In this exercise we look at 10 crystals of two elements. For each one, the elastic constant C44, Drude plasma energy, Poisson's ratio and phonon-limited resistivity at 300 K were calculated with PBEsol, using the unnamed code.

```
crystal	structure	C44 (GPa)	Drude plasma energy (eV)	Poisson's ratio	resistivity from phonons at 300 K (μΩ cm)
Nb3W	Fm-3m	32	8.73	0.3997	9.38
YSn3	Cu3Au type	32	7.50	0.3536	21.20
Ta2Nb3	R-3m	60	7.35	0.3752	19.34
Au3Pd	Cu3Au type	44	7.27	0.4206	2.45
Ta2Nb	CdI2 type	64	7.17	0.3593	19.21
LuH2	fluorite	82	5.13	0.2281	11.81
CaPd5	P6/mmm	59	5.08	0.3072	17.30
AlRh	CsCl type	120	4.92	0.2966	4.36
CoSn	P6/mmm	78	4.31	0.2674	10.02
TiH2	I4/mmm	21	3.18	0.4196	23.52
```

If we sort by Poisson's ratio, Au3Pd comes out on top with 0.4206 and LuH2 ends up last with 0.2281. As a rule, a higher elastic constant C44 tends to come with a lower Poisson's ratio in this table, though not in every case. A departure from this is found for Ta2Nb3 and YSn3. Although the elastic constant C44 of Ta2Nb3 is higher (60 GPa versus 32 GPa), its Poisson's ratio is higher (0.3752 versus 0.3536).